This section reports the distance to the site's neighbours and change in volume per atom of 10 point defects in crystals that contain aluminium. The values were calculated with SevenNet 0.13.0, using SevenNet-l3i5.

```
crystal     crystal structure                                           defect  mean distance to neighbours (Å)  change in volume (%)
Al2SbP                  P-4m2                       Ge-doped, cell of 32 atoms                           2.4990                  -1.3
AlNi                   P4/mmm  6.25% Fe, −1% biaxial strain in the (001) plane                           2.4706                  -0.1
GaAlN2                   P3m1                       Cd-doped, cell of 32 atoms                           2.1751                   3.3
YAlNi                   P-62m                       Cu-doped, cell of 27 atoms                           2.8467                   0.6
Al4In4AsP7                 P2                        S-doped, cell of 32 atoms                           2.5503                   0.0
AlGa5P6                  P3m1                                         6.67% Sn                           2.5351                   1.5
VAl3                   I4/mmm                       Si-doped, cell of 36 atoms                           2.7296                  -0.7
Al2InN3                  P3m1                       Se-doped, cell of 36 atoms                           2.4879                   3.9
ScAl2P3                 P-6m2                       Se-doped, cell of 24 atoms                           2.6625                   0.9
AlInSbAs                 P3m1                                         16.7% Sn                           2.7179                   1.9
```

Within this set, the change in volume per atom cannot be inferred from the distance to the site's neighbours in any clear way. The changes in volume per atom range from -1.3 % for Ge-doped Al2SbP to 3.9 % for Se-doped Al2InN3.